This section collects formation energy, minimum direct gap and mean nearest-neighbour distance for 15 crystals of space group Pnma. The values are results of PBE calculations carried out with VASP 6.6.1. The mean atomic mass listed in the table is not a calculated result. It follows directly from the chemical formula.

| crystal | formation energy (eV/atom) | minimum direct gap (eV) | mean atomic mass (u) | mean nearest-neighbour distance (Å) |
|---|---|---|---|---|
| AgTe | -0.0448 | 0.343 | 117.73 | 2.8131 |
| TlAgTe | -0.2160 | 0.680 | 146.62 | 3.0183 |
| TlAgSe | -0.2439 | 0.604 | 130.41 | 2.8901 |
| PbSnS3 | -0.4351 | 1.127 | 84.42 | 2.6002 |
| CsPbI3 | -1.1676 | 2.552 | 144.16 | 3.3674 |
| Li3NO4 | -1.2590 | 5.376 | 12.35 | 1.5807 |
| GaHO2 | -1.5502 | 3.313 | 25.68 | 1.4066 |
| Li2HClO | -1.7064 | 5.222 | 13.27 | 1.6436 |
| Li3AsO4 | -1.9432 | 4.157 | 19.97 | 1.8132 |
| MgCO3 | -2.0374 | 4.554 | 16.86 | 1.4567 |
| SrSnO3 | -2.2239 | 1.787 | 50.87 | 2.1810 |
| CdAl2O4 | -2.3489 | 2.409 | 32.91 | 1.8470 |
| Li3PO4 | -2.4353 | 5.833 | 14.47 | 1.7024 |
| LiNbO3 | -2.5318 | 2.223 | 29.57 | 1.9243 |
| Ba2WO5 | -2.6849 | 2.826 | 67.31 | 2.1162 |

Of all entries, GaHO2 shows the smallest mean nearest-neighbour distance, 1.4066 Å, and CsPbI3 the largest, 3.3674 Å. The mean atomic mass and the mean nearest-neighbour distance tend to rise together: a higher mean atomic mass usually comes with a larger mean nearest-neighbour distance. Against this trend, GaHO2 has a higher mean atomic mass than Li2HClO (25.68 u versus 13.27 u), and still the mean nearest-neighbour distance of GaHO2 is smaller: 1.4066 Å against 1.6436 Å.